### Calculated density of states near the Fermi level and work function for films that contain nitrogen

Here we have 15 films that contain nitrogen, and for each of them the density of states near the Fermi level and work function as calculated with LDA. The calculations were run in GPAW. Before these calculations, the structures had been relaxed with a different method, PBE.

| crystal | crystal structure | film | DOS within 0.2 eV of the Fermi level (states/eV per atom) | work function (eV) |
|---|---|---|---|---|
| Zr2HfN3(001) | I4/mmm | 20.6 Å | 0.346 | 2.515 |
| ZrHfN2(110) | P4/mmm | 9.1 Å | 0.422 | 2.563 |
| Hf2TiCN2(001) | I4/mmm | 13.7 Å | 0.292 | 2.834 |
| Ti2NbN3(010) | Immm | 8.6 Å | 0.527 | 3.341 |
| Ga2B5N7(110) | – | 9 Å, Ga at the surface | 0.199 | 3.404 |
| HfTiN(100) | Pmn2_1 | 7.9 Å | 0.855 | 3.475 |
| HfN(110) | rock salt | 9.6 Å | 0.401 | 3.825 |
| Nb3CN2(010) | Immm | 8.8 Å | 0.476 | 3.827 |
| NbN(10-10) | – | 8 Å, Nb at the surface | 0.484 | 3.922 |
| TaNbN2(010) | – | 12 Å, N at the surface | 0.429 | 4.225 |
| Ta2N(10-10) | CdI2 type | 8.1 Å | 0.642 | 4.226 |
| TaNb2N3(10-10) | – | 8 Å, Ta at the surface | 0.479 | 4.227 |
| FeCoN(100) | Pmn2_1 | 4.2 Å | 1.252 | 4.332 |
| Mo2N(11-20) | R-3m | 5.8 Å | 0.733 | 4.411 |
| Ga2SbN(110) | – | 9 Å, N at the surface | 0.639 | 5.072 |

If we compare the work function with the density of states near the Fermi level, we find that the two rise together for the most part. One exception is TaNb2N3(10-10) compared with HfTiN(100). Although the work function of TaNb2N3(10-10) is larger, at 4.227 eV against 3.475 eV, its density of states near the Fermi level of 0.479 states/eV per atom is lower than the 0.855 states/eV per atom of HfTiN(100). Of all the crystals listed, FeCoN(100) has the highest density of states near the Fermi level (1.252 states/eV per atom) and Ga2B5N7(110) the lowest (0.199 states/eV per atom).